Here you find calculated band gap and effective electron mass for 11 crystals that contain zinc. The method is revPBE, and the program is SIESTA 5.4.2. Structure relaxation was a separate step. It used another method, PBE. The column with mean atomic mass is not a result of the calculations. It follows directly from the formula.

```
crystal     structure  mean atomic mass (u)  band gap (eV)  electron mass (mₑ)
MgZnSi2O6          R3                    24          4.510               0.361
ScZn2Al3O8         Cm                    27          3.016               0.375
SrYTaZnO6       F-43m                    52          2.722               0.818
Zn2Al3GaO8         Cm                    29          2.408               0.303
Zn2Al2O5     P6_3/mmc                    29          2.193               0.304
ZnHgC2O6          R-3                    39          2.055               0.759
Ta2Zn2O7        Fd-3m                    55          1.953               0.308
MgZnSn2O6          R3                    42          1.925               0.231
Zn2Ga2O5     P6_3/mmc                    39          1.249               0.196
ZnPbSeS           R3m                    96          1.090               0.152
Zn2In2O5     P6_3/mmc                    49          0.937               0.150
```

Crystals with a larger band gap tend to have a larger effective electron mass as well. Not all crystals follow it. MgZnSi2O6 has a larger band gap than SrYTaZnO6, 4.510 eV versus 2.722 eV. Its effective electron mass, however, is smaller: 0.361 mₑ versus 0.818 mₑ. SrYTaZnO6 has the largest effective electron mass in the table, with 0.818 mₑ. Zn2In2O5 has the smallest effective electron mass, with 0.150 mₑ. Band gaps from revPBE are usually smaller than measured ones.